## Elemental crystals: bulk modulus, mean nearest-neighbour distance and density

The table below lists 10 elemental crystals. For each crystal it gives the bulk modulus, mean nearest-neighbour distance and density. All values were calculated with SCC-DFTB in DFTB+ 25.1.

```
crystal        bulk modulus (GPa)  mean nearest-neighbour distance (Å)  density (g/cm³)
Si (Cmcm)                      85                                 2.35             2.12
Si (C2/m)                      90                                 2.35             2.20
Si (diamond)                   98                                 2.36             2.29
Si (P6_3/mmc)                  98                                 2.36             2.29
Si (R-3)                      100                                 2.37             2.57
Si (Ia-3)                     101                                 2.34             2.52
C (P4_32_12)                  465                                 1.57             3.54
C (R-3)                       511                                 1.50             3.54
C (P6_3/mmc)                  531                                 1.54             3.53
C (Ia-3)                      543                                 1.47             3.56
```

The bulk modulus is highest for C (Ia-3). Its value is 543 GPa. The bulk modulus is lowest for Si (Cmcm). Its value is 85 GPa. A pattern appears when we sort by density. As the density becomes higher, the bulk modulus mostly becomes higher. Some crystals may break the pattern. Be careful with this trend. For C (P4_32_12), the density is 3.54 g/cm³ and the bulk modulus is 465 GPa. For C (P6_3/mmc), the density is 3.53 g/cm³ and the bulk modulus is 531 GPa. Here the higher density comes with a bulk modulus that is lower.